Table of minimum direct gap, ionisation energy and electron affinity across films that contain oxygen

The following table gives calculated minimum direct gap, ionisation energy and electron affinity for 16 films that contain oxygen. The calculations used PBE0@PBE and were carried out in GPAW. Keep in mind that the geometries come from an earlier relaxation with PBEsol.

```json
[
  {"crystal": "Y2O3(0001)", "crystal structure": "R-3c", "film": "10.0 Å", "minimum direct gap (eV)": 4.70, "ionisation energy (eV)": 5.195, "electron affinity (eV)": 0.68},
  {"crystal": "Sr2SO(11-20)", "crystal structure": "R-3m", "film": "3.9 Å", "minimum direct gap (eV)": 4.05, "ionisation energy (eV)": 5.339, "electron affinity (eV)": 1.37},
  {"crystal": "LaYO3(11-20)", "crystal structure": "P3m1", "film": "7.6 Å", "minimum direct gap (eV)": 5.29, "ionisation energy (eV)": 5.748, "electron affinity (eV)": 0.76},
  {"crystal": "Sr2MgB2O6(100)", "crystal structure": "C2/m", "film": "11.8 Å", "minimum direct gap (eV)": 5.58, "ionisation energy (eV)": 6.198, "electron affinity (eV)": 0.61},
  {"crystal": "LiAlO2(11-20)", "crystal structure": "R-3m", "film": "4.2 Å", "minimum direct gap (eV)": 4.90, "ionisation energy (eV)": 6.934, "electron affinity (eV)": 2.03},
  {"crystal": "TaNO(001)", "crystal structure": "C2/m", "film": "19.2 Å", "minimum direct gap (eV)": 3.76, "ionisation energy (eV)": 7.181, "electron affinity (eV)": 3.58},
  {"crystal": "HfO2(100)", "crystal structure": "P4_2/nmc", "film": "10.7 Å", "minimum direct gap (eV)": 6.34, "ionisation energy (eV)": 7.286, "electron affinity (eV)": 1.00},
  {"crystal": "BaSrZr2O6(100)", "crystal structure": "I-42m", "film": "8.7 Å", "minimum direct gap (eV)": 6.16, "ionisation energy (eV)": 7.332, "electron affinity (eV)": 1.35},
  {"crystal": "MgZnO2(11-20)", "crystal structure": "R3m", "film": "4.9 Å", "minimum direct gap (eV)": 4.69, "ionisation energy (eV)": 7.332, "electron affinity (eV)": 2.79},
  {"crystal": "In2O3(0001)", "crystal structure": "R-3c", "film": "9.7 Å", "minimum direct gap (eV)": 3.52, "ionisation energy (eV)": 8.102, "electron affinity (eV)": 4.58},
  {"crystal": "HfMoO5(100)", "crystal structure": "Pmn2_1", "film": "5.7 Å", "minimum direct gap (eV)": 4.97, "ionisation energy (eV)": 8.477, "electron affinity (eV)": 3.57},
  {"crystal": "GaPN2O(010)", "crystal structure": "Cm", "film": "8.8 Å", "minimum direct gap (eV)": 5.25, "ionisation energy (eV)": 8.533, "electron affinity (eV)": 3.44},
  {"crystal": "ZrO2(100)", "crystal structure": "P2_1/c", "film": "15.2 Å", "minimum direct gap (eV)": 6.08, "ionisation energy (eV)": 8.814, "electron affinity (eV)": 2.74},
  {"crystal": "Ga2O3(0001)", "crystal structure": "R-3c", "film": "6.7 Å", "minimum direct gap (eV)": 5.75, "ionisation energy (eV)": 8.937, "electron affinity (eV)": 3.25},
  {"crystal": "SnO2(0001)", "crystal structure": "P3_121", "film": "10.4 Å", "minimum direct gap (eV)": 4.08, "ionisation energy (eV)": 9.086, "electron affinity (eV)": 5.01},
  {"crystal": "GeO2(001)", "crystal structure": "P4_12_12", "film": "5.4 Å", "minimum direct gap (eV)": 4.82, "ionisation energy (eV)": 9.905, "electron affinity (eV)": 5.09}
]
```

Of the crystals listed, GeO2(001) has the largest electron affinity (5.09 eV) and Sr2MgB2O6(100) has the smallest electron affinity (0.61 eV). In most rows, a larger electron affinity is paired with a higher ionisation energy. Treat this as a tendency, not a rule. TaNO(001) and ZrO2(100) go against this tendency. The electron affinity of TaNO(001) (3.58 eV) is larger than that of ZrO2(100) (2.74 eV), yet its ionisation energy (7.181 eV) is lower than the ionisation energy of ZrO2(100) (8.814 eV). Sr2SO(11-20) and BaSrZr2O6(100) are close in electron affinity, at 1.37 eV and 1.35 eV, while their ionisation energy differs noticeably: 5.339 eV for Sr2SO(11-20), 7.332 eV for BaSrZr2O6(100).